Calculated change in volume per atom and substitution energy of yttrium-doped crystals

Listed below are the change in volume per atom and substitution energy of 14 yttrium-doped crystals, as calculated in MACE with MACE-MPA-0.

| crystal | crystal structure | defect | change in volume (%) | substitution energy (eV) |
|---|---|---|---|---|
| TiVSi2 | Cmmm | Y-doped, cell of 32 atoms | 6.810 | -1.719 |
| ZrO2 | P2_1/c | Y-doped, cell of 24 atoms | 3.017 | 1.285 |
| ScTaO4 | P2/c | Y-doped, cell of 24 atoms | 2.570 | -0.120 |
| Hf3TiO8 | P-43m | Y-doped, cell of 48 atoms | 1.708 | 1.318 |
| HfNb3C4 | R-3m | Y-doped, cell of 32 atoms | 1.434 | 1.682 |
| LuPO4 | I4_1/amd | Y-doped, cell of 36 atoms | 1.001 | 0.205 |
| Al2GaInN4 | P3m1 | Y-doped, cell of 32 atoms | 0.875 | -2.539 |
| Sc4C3 | I-43d | Y-doped, cell of 56 atoms | 0.832 | 0.610 |
| ScAl2InO6 | R3 | Y-doped, cell of 40 atoms | 0.659 | 0.122 |
| CaH2 | Pnma | Y-doped, cell of 24 atoms | -0.623 | 0.110 |
| La4Bi3 | I-43d | Y-doped, cell of 28 atoms | -0.942 | 0.346 |
| La3Ag4Sn4 | Immm | Y-doped, cell of 33 atoms | -0.949 | 0.440 |
| La2Ti2O7 | Cmc2_1 | Y-doped, cell of 44 atoms | -0.957 | -0.001 |
| SrSc2O4 | Cmcm | Y-doped, cell of 42 atoms | -1.378 | -1.216 |

There is no evident relation in this table between the change in volume per atom of a crystal and its substitution energy. All defects are neutral, and their energies refer to the exchange of atoms with the pure elements.